Listed below are 9 crystals that contain germanium together with their volume per atom and formation energy, as calculated with r2SCAN using VASP. Calculations of this kind do not show whether all of these crystals can be made, and some of them exist only on paper.

| crystal | structure | volume per atom (Å³) | formation energy (eV/atom) |
|---|---|---|---|
| GeSnCO | P3m1 | 15.43 | 0.1285 |
| Si7GeSn4 | Cm | 24.88 | 0.1822 |
| Si3Ge3SnC | P3m1 | 19.90 | 0.2130 |
| MgGeO3 | Cm | 10.73 | -2.1628 |
| ZrHfGe2O8 | P422 | 10.23 | -2.8297 |
| SiGeS4O12 | P-1 | 12.61 | -1.5272 |
| Zr4GeAs7 | Pm | 19.13 | -0.9457 |
| CaGeH2O4 | I-42d | 10.22 | -1.9906 |
| PdRuGe | P4/nmm | 15.32 | -0.0984 |

Of all entries, Si7GeSn4 shows the largest volume per atom and CaGeH2O4 the smallest, with values of 24.88 Å³ and 10.22 Å³. A crystal with a larger volume per atom usually also has a higher formation energy, with some exceptions. The trend does not hold for Si7GeSn4 and Si3Ge3SnC. Although the volume per atom of Si7GeSn4 is larger, at 24.88 Å³ compared with 19.90 Å³, its formation energy is lower: 0.1822 eV/atom against 0.2130 eV/atom. Splitting the table by whether the crystals contain oxygen gives a mean volume per atom of 11.84 Å³ for those 5 and 19.81 Å³ for the rest.